**Computed mean nearest-neighbour distance, surface energy and work function for a set of films that contain phosphorus**

The following table reports calculated mean nearest-neighbour distance, surface energy and work function for 8 films that contain phosphorus, obtained with PBE in GPAW.

```json
[
  {"crystal": "B2PN(11-20)", "crystal structure": "R3m", "film": "4.4 Å", "mean nearest-neighbour distance (Å)": 1.616, "surface energy (J/m²)": 0.9, "work function (eV)": 5.425},
  {"crystal": "CoAsP(100)", "crystal structure": "P2_1", "film": "15.6 Å", "mean nearest-neighbour distance (Å)": 2.259, "surface energy (J/m²)": 1.0, "work function (eV)": 4.967},
  {"crystal": "NbP(100)", "crystal structure": "I4_1md", "film": "6.7 Å", "mean nearest-neighbour distance (Å)": 2.459, "surface energy (J/m²)": 2.6, "work function (eV)": 4.635},
  {"crystal": "Nb2AsP(010)", "crystal structure": "Imm2", "film": "6.9 Å", "mean nearest-neighbour distance (Å)": 2.514, "surface energy (J/m²)": 2.4, "work function (eV)": 4.596},
  {"crystal": "Nb3AsP2(010)", "crystal structure": "Imm2", "film": "5.1 Å", "mean nearest-neighbour distance (Å)": 2.478, "surface energy (J/m²)": 2.4, "work function (eV)": 4.535},
  {"crystal": "NbVP2(010)", "crystal structure": "Imm2", "film": "6.6 Å", "mean nearest-neighbour distance (Å)": 2.430, "surface energy (J/m²)": 2.2, "work function (eV)": 4.269},
  {"crystal": "Ti2PBr(11-20)", "crystal structure": "P-6m2", "film": "8.4 Å", "mean nearest-neighbour distance (Å)": 2.479, "surface energy (J/m²)": 1.1, "work function (eV)": 3.553},
  {"crystal": "K2PbPCl(100)", "crystal structure": "Cmmm", "film": "6.5 Å", "mean nearest-neighbour distance (Å)": 3.010, "surface energy (J/m²)": 0.0, "work function (eV)": 2.692}
]
```

For the majority of entries, a crystal whose mean nearest-neighbour distance is larger than that of another has a smaller work function. This trend is not without exceptions. Nb2AsP(010) has a larger mean nearest-neighbour distance than NbVP2(010) (2.514 Å against 2.430 Å), yet its work function is larger (4.596 eV against 4.269 eV). Among the crystals considered, B2PN(11-20) has the largest work function (5.425 eV), whereas K2PbPCl(100) has the smallest work function (2.692 eV).